In the following table, 7 films that contain silicon are compared by their minimum direct gap, ionisation energy and electron affinity. These values come from calculations with SCAN in GPAW 26.7.0. A separate method, PBEsol, was used to relax the crystal structures before these calculations were made.

```
crystal       crystal structure              film  minimum direct gap (eV)  ionisation energy (eV)  electron affinity (eV)
Si3Ge4C(010)                 Cm             3.8 Å                      0.8                    5.14                     4.5
Si5Sn(11-20)               P3m1   5.9 Å, H-capped                      1.7                    5.03                     3.3
CsSi(001)                  Cmcm             7.8 Å                      0.4                    2.32                     1.9
SiO2(0001)               P3_221            16.4 Å                      4.5                    8.71                     4.3
Si2Ge(11-20)              P-3m1   7.8 Å, H-capped                      1.4                    4.85                     3.4
SiGeO4(100)             P-42_1m             8.6 Å                      3.6                    8.87                     5.3
SiC(10-10)             wurtzite  13.3 Å, H-capped                      3.4                    5.15                     2.2
```

Looking at the minimum direct gap, the two ends of the range are SiO2(0001) with 4.5 eV and CsSi(001) with 0.4 eV. There is a general tendency for the minimum direct gap and the ionisation energy to rise together, so a larger minimum direct gap usually comes with a higher ionisation energy. Si5Sn(11-20) departs from this tendency: its minimum direct gap is larger than that of Si3Ge4C(010) (1.7 eV against 0.8 eV), yet its ionisation energy is lower (5.03 eV against 5.14 eV).